# Worked example: lattice parameter a and Fermi velocity of crystals with the Heusler structure

We start from a table of 21 crystals with the Heusler structure. The columns give the lattice parameter a and Fermi velocity, which were obtained from WC calculations run in GPAW 26.7.0.

```
crystal  a (Å)  mean Fermi velocity (×10⁵ m/s)
VFe2Si    5.59                            1.62
CrAlFe2   5.62                            1.17
TiAlFe2   5.78                            2.12
MgZnNi2   5.83                            4.54
MgGaNi2   5.86                            5.44
AlCu2Ru   5.87                            3.57
LiZn2Rh   5.96                            8.62
MnInNi2   5.97                            4.68
MnNi2Sn   5.97                            4.38
LiAl2Rh   6.01                            8.13
LiAl2Cu   6.01                            8.89
MgNi2Sn   6.10                            6.52
MnGaPd2   6.12                            6.30
GaPt2Re   6.23                            2.88
GaPt2W    6.27                            4.45
ZrCdCu2   6.31                            5.56
Mg2ZnPd   6.38                           11.18
LiMg2Pd   6.44                            8.32
LiInAg2   6.52                           12.60
LiMg2Zn   6.57                           10.88
LiMg2Tl   6.91                            7.09
```

There is a clear tendency here: where the Fermi velocity is higher, the lattice parameter a is usually larger too. Compare LiZn2Rh and GaPt2W. LiZn2Rh has the higher Fermi velocity, 8.62 ×10⁵ m/s against 4.45 ×10⁵ m/s. But its lattice parameter a, 5.96 Å, is smaller than the 6.27 Å of GaPt2W. Likewise, compare MgGaNi2 with GaPt2Re. Although MgGaNi2 has the higher Fermi velocity of the two (5.44 ×10⁵ m/s against 2.88 ×10⁵ m/s), its lattice parameter a is smaller (5.86 Å against 6.23 Å).